### Computed maximum atomic spin moment, maximum shift of a host atom and defect formation energy for oxygen interstitials

The maximum atomic spin moment, maximum shift of a host atom and defect formation energy reported here for 11 oxygen interstitials are calculated values. They were obtained with Quantum ESPRESSO, using PBEsol.

```
crystal,crystal structure,defect,max. spin moment of an atom (μB),max. shift of a host atom (Å),defect formation energy (eV)
CaF2,fluorite,"O interstitial, cell of 49 atoms",1.438,0.1,3.55
ZrTiMn2O6,R3,"O interstitial, cell of 41 atoms",3.797,1.0,-0.32
MgCo4O8,R3m,"O interstitial, cell of 27 atoms",2.523,0.1,1.42
Sr2MnO4,I4/mmm,"O interstitial, cell of 29 atoms",2.241,0.3,1.07
CrO2,P4_2/mnm,"O interstitial, cell of 25 atoms",1.751,0.5,2.81
Fe3Pt,Cu3Au type,"O interstitial, cell of 33 atoms",2.609,0.2,-1.81
Cr2O3,R-3c,"O interstitial, cell of 41 atoms",2.110,0.7,6.35
GaAgO2,R-3m,"O interstitial, cell of 29 atoms",0.603,0.3,2.07
VO2,P4_2/mnm,"O interstitial, cell of 25 atoms",0.828,0.7,2.41
V2MnO6,C2/m,"O interstitial, cell of 28 atoms",3.664,0.5,1.24
CdNiO2,R-3m,"O interstitial, cell of 33 atoms",1.458,0.6,1.54
```

The maximum atomic spin moment is largest for the O interstitial in ZrTiMn2O6 (3.797 μB) and smallest for the O interstitial in GaAgO2 (0.603 μB). In general, a higher defect formation energy is accompanied by a smaller maximum atomic spin moment. An exception to this trend is the O interstitial in Cr2O3: its defect formation energy is higher than that of the O interstitial in GaAgO2 (6.35 eV vs 2.07 eV), yet its maximum atomic spin moment is larger (2.110 μB vs 0.603 μB). Among the crystals in the table, 3 contain manganese. Their mean maximum atomic spin moment is 3.234 μB, while that of the others is 1.665 μB. Only neutral defects were considered, with energies referenced to the pure elements as the source and sink of atoms.